Band gap on the k-point mesh and net spin moment per atom calculated for crystals that contain chromium

This memo collects calculated band gap on the k-point mesh and net spin moment per atom for 7 crystals that contain chromium. The calculations were run with r2SCAN in VASP. The calculations were performed on crystal structures previously relaxed with PBE+U. Zero stands for any gap under 0.1 eV. The mean atomic mass column follows from the chemical formula and does not depend on the calculations.

```
crystal,mean atomic mass (u),gap on the k-point mesh (eV),net moment per atom (μB)
SrCr2P2O10 (Fddd),28,0.0,0.267
CrSeO5 (P4/n),30,0.0,0.286
LaCr4Cu3O12 (Immm),36,0.1,0.000
Ca2MgCr2O7 (Cmc2_1),27,0.3,0.333
CrCdBO4 (Ccc2),34,0.8,0.428
Ba3CrPtO6 (C2/c),69,1.6,0.000
CrBeCoO4 (Pnma),26,1.9,0.429
```

The mean atomic mass and the net spin moment per atom mostly move in opposite directions. A crystal with a higher mean atomic mass usually has a smaller net spin moment per atom. Compare CrCdBO4 and SrCr2P2O10: the mean atomic mass is higher for CrCdBO4 (34 u as opposed to 28 u), yet the net spin moment per atom of CrCdBO4 is larger, at 0.428 μB against 0.267 μB.